Here are the minimum optical phonon frequency, bulk modulus, maximum zone-centre phonon frequency without LO shift and shear modulus I calculated for 9 crystals of space group P2/m, using PET-OMat-S as implemented in UPET 0.3.1.

```
crystal,min. optical phonon at Γ (cm⁻¹),bulk modulus (GPa),"max. phonon at Γ, no LO shift (cm⁻¹)",shear modulus (GPa)
HfTi2TaN4,41,269.38,548,135.37
HfTi2NbN4,36,262.84,548,135.89
HfTi2VN4,-65,259.38,625,146.21
WMo7,103,253.04,254,114.97
CoNi2Pt3,64,194.24,237,89.54
FeNi2,119,166.05,283,84.68
Co2CuAg,72,145.98,271,55.45
Ti4HCl,-378,103.11,858,39.97
LaAlAu3Si,-27,98.31,327,38.23
```

No crystal in the table has a minimum optical phonon frequency above that of FeNi2, which is 119 cm⁻¹, or below that of Ti4HCl, which is −378 cm⁻¹. The maximum zone-centre phonon frequency without LO shift and the minimum optical phonon frequency broadly run against each other here, so that a higher maximum zone-centre phonon frequency without LO shift usually comes with a lower minimum optical phonon frequency. An example that does not follow the pattern is FeNi2, whose maximum zone-centre phonon frequency without LO shift of 283 cm⁻¹ exceeds the 237 cm⁻¹ of CoNi2Pt3, while the minimum optical phonon frequency of FeNi2 (119 cm⁻¹) is higher than that of CoNi2Pt3 (64 cm⁻¹). The 4 crystals that contain titanium have a mean minimum optical phonon frequency of −92 cm⁻¹, while the others average 66 cm⁻¹. In the phonon table, any negative frequency should be read as an imaginary one. Where one appears, the structure is not stable in this form.